**Films with (100) faces that contain oxygen compared by net spin moment per atom and density of states near the Fermi level**

Below are 9 films with (100) faces that contain oxygen. Their net spin moment per atom and density of states near the Fermi level were calculated using PBEsol as implemented in SIESTA.

```
crystal        crystal structure                    film  net moment per atom (μB)  DOS within 0.2 eV of the Fermi level (states/eV per atom)
CrO2(100)               P4_2/mnm                   6.6 Å                     0.667                                                      0.396
VGeO4(100)                  Cmmm                  12.7 Å                     0.145                                                      0.251
Cr2SO3(100)                    –   9 Å, S at the surface                     0.667                                                      0.354
CaVO3(100)                     –   8 Å, O at the surface                     0.150                                                      0.278
CoSb2O6(100)            P4_2/mnm                   9.3 Å                     0.345                                                      0.319
TiVO4(100)                 I-4m2                   5.6 Å                     0.128                                                      0.326
VO2(100)                P4_2/mnm                   6.8 Å                     0.332                                                      0.401
Cr2SeO3(100)                   –  9 Å, Se at the surface                     0.703                                                      0.400
BaFe2S2O(100)               Pmmn                   7.7 Å                     1.146                                                      0.452
```

The largest net spin moment per atom belongs to BaFe2S2O(100) (1.146 μB), the smallest net spin moment per atom to TiVO4(100) (0.128 μB). The net spin moment per atom generally follows the density of states near the Fermi level: where one is higher, the other is usually larger. Not every pair fits. VO2(100) has a density of states near the Fermi level of 0.401 states/eV per atom and Cr2SO3(100) one of 0.354 states/eV per atom, yet the net spin moment per atom of VO2(100) (0.332 μB) is smaller than that of Cr2SO3(100) (0.667 μB). Averaged over the 4 crystals that contain vanadium, the net spin moment per atom is 0.189 μB. For the others it is 0.706 μB.